The table below lists the change in volume per atom, distance to the site's neighbours and density of states near the Fermi level of 10 point defects in crystals that contain silicon, as calculated with PBEsol in ABINIT.

```
crystal,crystal structure,defect,change in volume (%),mean distance to neighbours (Å),DOS within 0.4 eV of the Fermi level (states/eV per atom)
Ti3MoSi4,Pm,25% Sn,9.6,2.7379,0.64
TiSi,Cmmm,25% Ge,2.6,2.7471,0.61
TiWSi2,P-6m2,25% Ga,1.4,2.8178,0.57
Zr3Ru2WSi3,Amm2,16.7% Hf,-0.3,2.8550,0.38
ZrSi,Pnma,"25% Al, −1.6% biaxial strain in the (001) plane",1.9,2.7200,0.38
Si4GeSn3,P-43m,25% Ga,1.4,2.5781,0.32
TaSiC2,P3m1,25% As,15.7,2.3618,0.32
Si2GeC,P3m1,25% P,-1.6,2.2542,0.25
Si3C,P-4m2,16.7% Sb,8.0,2.4989,0.24
Si4C,I-4m2,12.5% Sb,6.7,2.5321,0.22
```

A tendency can be seen for the density of states near the Fermi level to be higher in those crystals whose distance to the site's neighbours is larger. One departure from this pattern concerns Zr3Ru2WSi3 with 16.7% Hf and Ti3MoSi4 with 25% Sn. The distance to the site's neighbours of Zr3Ru2WSi3 with 16.7% Hf is larger (2.8550 Å against 2.7379 Å), while its density of states near the Fermi level is lower (0.38 states/eV per atom against 0.64 states/eV per atom).